Volume per atom and density for crystals that contain beryllium

Calculated values (PBE, VASP 6.6.1) of the volume per atom and density are tabulated for 10 crystals that contain beryllium. The mean atomic mass requires no calculation beyond the formula.

```
crystal,structure,volume per atom (Å³),mean atomic mass (u),density (g/cm³)
BeH2,P4_1,9.0,4,0.7
Be4Mo,P4/mmm,9.3,26,4.7
NaBe4,P-3m1,10.6,12,1.9
BeRe2,Pnnm,12.9,127,16.3
Be3Ga2,Pm-3m,15.7,33,3.5
Be2S5,R-3m,16.3,25,2.6
Be3Te,P6/mmm,20.8,39,3.1
Be2Se3,P-6m2,22.9,51,3.7
DyBe,P4_2mc,23.2,86,6.1
BeTe,P4/mmm,31.8,68,3.6
```

Volume per atom: maximum for BeTe (31.8 Å³), minimum for BeH2 (9.0 Å³). The volume per atom and the mean atomic mass tend to increase together. An exception is Be3Te: its volume per atom is larger than that of BeRe2 (20.8 Å³ against 12.9 Å³), yet its mean atomic mass is lower (39 u against 127 u).